Computed density of states near the Fermi level and maximum atomic spin moment of some point defects in crystals that contain germanium

Using GPAW 26.7.0, the density of states near the Fermi level and maximum atomic spin moment of 10 point defects in crystals that contain germanium were calculated with PBE. The results are set out in the table below.

```
crystal    crystal structure                                              defect  DOS within 0.4 eV of the Fermi level (states/eV per atom)  max. spin moment of an atom (μB)
Ge                       R-3  12.5% Mn, +2.4% biaxial strain in the (0001) plane                                                       0.45                               0.6
V4GeS8                 F-43m                         V vacancy, cell of 25 atoms                                                       0.37                               1.1
Hf4Co7Ge6              Im-3m                                              25% Nb                                                       0.61                               0.2
MnCo2Ge              Heusler                                              25% Ni                                                       0.53                               3.1
LaCrGe3             P6_3/mmc                                            16.7% Mn                                                       0.43                               1.6
SiGe6C                  P3m1                          Mn-doped, cell of 32 atoms                                                       0.16                               3.1
FeGe                  P6/mmm                    C interstitial, cell of 37 atoms                                                       0.72                               1.8
MnNiGe              P6_3/mmc                                            8.33% Au                                                       0.68                               2.9
MnGaGe                P4/nmm                                              25% Ti                                                       0.44                               2.4
VGe3                   Pm-3n                         V vacancy, cell of 31 atoms                                                       0.67                               1.6
```

There is no obvious connection here between density of states near the Fermi level and maximum atomic spin moment.